**Calculated minimum direct gap and volume per atom of crystals of space group R3m**

For 11 crystals of space group R3m we calculated the minimum direct gap and volume per atom with mBEEF, using VASP. The results are collected in the table below.

```
crystal,minimum direct gap (eV),volume per atom (Å³)
KNbO3,4.3,13.374
ZnAlPS,2.9,20.170
GaAlP2,2.4,20.418
ScAlIn2N4,2.1,11.222
YScIn2N4,1.8,12.851
ScGaIn2N4,1.6,11.547
GaAlAs2,1.3,22.852
Ba2AuN,1.1,28.596
Ca2AuN,0.9,20.886
CdHgS2,0.7,26.009
ZnAlSbS,0.5,24.860
```

The volume per atom broadly decreases as the minimum direct gap increases across the table. This tendency is not without exceptions. KNbO3 has a larger minimum direct gap than ScAlIn2N4 (4.3 eV against 2.1 eV), yet its volume per atom is larger (13.374 Å³ against 11.222 Å³). The same holds for ZnAlPS relative to ScGaIn2N4. Although the minimum direct gap of ZnAlPS (2.9 eV) is larger than that of ScGaIn2N4 (1.6 eV), the volume per atom of ZnAlPS (20.170 Å³) is larger than that of ScGaIn2N4 (11.547 Å³).